# Results on change in volume per atom and distance to the site's neighbours for point defects in crystals that contain copper

The table below lists the change in volume per atom and distance to the site's neighbours of 16 point defects in crystals that contain copper, as calculated with PET-OMat-S in UPET 0.3.1.

```
crystal     crystal structure                                             defect  change in volume (%)  mean distance to neighbours (Å)
Cu5Ag3O4                   Pm                                            12.5% N                  -0.9                             1.80
SrCu2O3                  Pmmn                                            8.33% N                   0.6                             1.84
Cu2NF                   P-4m2                                            12.5% C                  -0.4                             1.90
AlCuO2               P6_3/mmc                                             25% Pb                  12.7                             2.34
ZnCu2SiS4              Pmn2_1                         As-doped, cell of 32 atoms                   1.3                             2.35
BaZnCuAs2               I-4m2                                             20% Ni                  -1.3                             2.36
CuS2                     Pa-3                                           6.25% Te                   3.1                             2.38
ZnCu2GeSe4                I-4                         Al-doped, cell of 32 atoms                   0.7                             2.45
Co7Cu3                   Amm2                                           14.3% Ni                  -0.1                             2.51
AlNiCu2                  P2/m  6.25% Au, +3.6% biaxial strain in the (010) plane                   1.0                             2.67
Rb5CuSe3                P-62m                         Te-doped, cell of 27 atoms                   2.0                             2.71
SrCu2Sb2                 Cmme                         Zn-doped, cell of 30 atoms                   0.7                             2.74
Al5Cu3Ag2                  Cm                                           16.7% Pt                  -1.1                             2.76
ZnAl4Cu                  I422                         Cd-doped, cell of 24 atoms                   4.5                             2.77
Al5CuIr                 P-6m2                                           3.33% Au                   0.0                             2.80
Cu2AuSn3                   Cm                                           8.33% Pb                   0.7                             2.88
```

The largest distance to the site's neighbours in the table belongs to Cu2AuSn3 with 8.33% Pb (2.88 Å), the smallest to Cu5Ag3O4 with 12.5% N (1.80 Å). The values of change in volume per atom and distance to the site's neighbours do not appear to be related in any systematic way here. A distinction can be drawn between the 3 crystals that contain oxygen, with a mean distance to the site's neighbours of 1.99 Å, and the rest, with 2.56 Å.